## Volume per atom and density of crystals of two elements

We used the unnamed code with r2SCAN+rVV10 to calculate the volume per atom and density of 14 crystals of two elements. The table shows the values. The mean atomic mass needs no calculation. It follows from the formula.

```
crystal    structure  mean atomic mass (u)  volume per atom (Å³)  density (g/cm³)
GeS2          P6_222                  45.6                  28.8             2.63
SnSe            Cmcm                  98.8                  26.5             6.20
CaSe2         I4/mmm                  66.0                  26.4             4.15
TmMg3     Cu3Au type                  60.5                  25.6             3.93
SiGe           P-6m2                  50.4                  21.2             3.95
FePt3     Cu3Au type                 160.3                  14.5            18.30
Y2O3            R-3c                  45.2                  14.4             5.19
ZnPt       CsCl type                 130.2                  14.0            15.49
Y2O3           P-3m1                  45.2                  13.4             5.59
HfO2          rutile                  70.2                  12.5             9.33
GeC      zinc blende                  42.3                  11.8             5.93
NiCu            R-3m                  61.1                  10.7             9.47
Co3Si       P6_3/mmc                  51.2                  10.1             8.46
LiF2            Cmce                  15.0                   9.3             2.69
```

The mean atomic mass and the density tend to rise together. For TmMg3 and GeC the order is not as expected. TmMg3 has a higher mean atomic mass (60.5 u against 42.3 u) and a lower density (3.93 g/cm³ against 5.93 g/cm³). Density is the mean atomic mass divided by the volume per atom. For TmMg3, the volume per atom of 25.6 Å³ is above the 11.8 Å³ of GeC. This more than offsets its heavier atoms, so TmMg3 is the less dense crystal. SnSe and NiCu likewise depart from the trend. Of the two, SnSe has the higher mean atomic mass (98.8 u and 61.1 u). The density of SnSe (6.20 g/cm³) is nonetheless lower than that of NiCu (9.47 g/cm³). The lower density of SnSe relative to NiCu comes from the room its atoms take up. Its volume per atom is 26.5 Å³, compared with 10.7 Å³ for NiCu. This outweighs the higher mean atomic mass of SnSe. The density is highest for FePt3 and lowest for GeS2.